Calculated gap between filled and empty levels and defect formation energy of point defects in crystals that contain oxygen

The table lists the gap between filled and empty levels and defect formation energy of 14 point defects in crystals that contain oxygen, all calculated with PBEsol in Quantum ESPRESSO.

```
crystal    crystal structure                                                                                      defect  gap between filled and empty levels (eV)  defect formation energy (eV)
La2O3                  P-3m1         O vacancy (4-fold site), +1.5% biaxial strain in the (0001) plane, cell of 29 atoms                                      0.39                         0.846
GeSnO4                  Pnc2                                         O vacancy (next to 2 Ge and 1 Sn), cell of 23 atoms                                      1.32                         4.043
AlInCdO4                 R3m                                                         In-on-Al antisite, cell of 28 atoms                                      0.97                         3.575
ZnCdO2                  P3m1                                                         Zn-on-Cd antisite, cell of 36 atoms                                      0.00                        -1.057
Ba2ZrTiO6              Fm-3m                                                         Ti-on-Zr antisite, cell of 40 atoms                                      2.43                         0.857
NaRhO2                  R-3m                                                                 O vacancy, cell of 27 atoms                                      1.04                         2.942
Mg2TiGeO6                 R3                                                         Ge-on-Ti antisite, cell of 40 atoms                                      3.40                         3.884
ZrTiPb2O6               Pmm2                                                            O interstitial, cell of 31 atoms                                      1.55                         0.730
AlGaCu2O4              P-3m1                                         O vacancy (next to 3 Al and 1 Cu), cell of 31 atoms                                      1.28                         5.676
CuAg7O4                 R-3m                                                  Ag vacancy (site 3 of 3), cell of 23 atoms                                      0.00                         0.476
SiGeO4                  Cmmm                                                         Ge-on-Si antisite, cell of 48 atoms                                      3.00                         3.159
HfSnO4                  Cmmm                         Sn vacancy, +3% biaxial strain in the (001) plane, cell of 23 atoms                                      0.00                        11.985
SnSiO4                  Cmmm  O vacancy (next to 1 Si and 2 Sn), +1% biaxial strain in the (001) plane, cell of 23 atoms                                      2.23                         3.618
Ga3InO6                   R3                                                           In interstitial, cell of 41 atoms                                      0.00                         6.499
```

- Of all entries, the Sn vacancy in HfSnO4 shows the highest defect formation energy and the Zn-on-Cd antisite in ZnCdO2 the lowest, with 11.985 eV and -1.057 eV respectively.
- Between the defect formation energy and the gap between filled and empty levels, no clear relation can be seen in these results.
- Nearly equal in defect formation energy, at 0.846 eV and 0.857 eV, the O vacancy in La2O3 and the Ti-on-Zr antisite in Ba2ZrTiO6 still differ clearly in gap between filled and empty levels, at 0.39 eV and 2.43 eV.

For the defects, which are neutral, the energies assume that atoms are exchanged with the pure elements.